## Films with (100) faces and their calculated work function and surface energy

Here we collect 18 films with (100) faces together with their work function and surface energy. Every value was calculated with PBE, using GPAW.

| crystal | crystal structure | film | work function (eV) | surface energy (J/m²) |
|---|---|---|---|---|
| HfTiSi2Ge2(100) | C2 | 4.4 Å | 4.24 | 1.254 |
| Hf4N3(100) | I4/mmm | 4.5 Å | 2.65 | 1.535 |
| ScVSi2(100) | Pmn2_1 | 7.2 Å | 3.90 | 1.683 |
| Pt2Si(100) | I4/mmm | 6.0 Å | 5.01 | 1.446 |
| Sr2CuO3(100) | Immm | 5.3 Å | 3.41 | 1.479 |
| NiPtGe2(100) | Pmn2_1 | 5.5 Å | 4.52 | 1.212 |
| NiRuSiGe(100) | P2_1 | 9.4 Å | 4.27 | 1.481 |
| WP(100) | Pnma | 8.6 Å | 4.94 | 2.235 |
| MnFe6(100) | C2/m | 4.4 Å | 4.20 | 2.662 |
| Co2SiGe(100) | P2_1 | 9.1 Å | 4.51 | 1.435 |
| AlCu5(100) | C2/m | 19.0 Å | 4.85 | 1.350 |
| ZrAl3(100) | I4/mmm | 7.9 Å | 4.18 | 1.767 |
| MgZn(100) | Pmmn | 9.3 Å | 3.48 | 0.645 |
| Ti2CoNiSi2(100) | Pmn2_1 | 7.3 Å | 4.45 | 2.550 |
| TiMo(100) | Cmmm | 11.1 Å | 3.67 | 2.438 |
| TaIrSi2(100) | Pmn2_1 | 6.2 Å | 4.60 | 1.309 |
| ZrZnAgC2(100) | I-4m2 | 8.1 Å | 4.15 | 0.721 |
| ZrBrCl(100) | P4/nmm | 9.3 Å | 3.73 | −0.297 |

Of all the crystals in the table, Pt2Si(100) has the largest work function, 5.01 eV, and Hf4N3(100) the smallest, 2.65 eV. For these crystals, the surface energy does not rise or fall in any regular way with the work function. A similar work function does not guarantee a similar surface energy. MnFe6(100) has 4.20 eV and ZrZnAgC2(100) has 4.15 eV, but their surface energies are 2.662 J/m² and 0.721 J/m².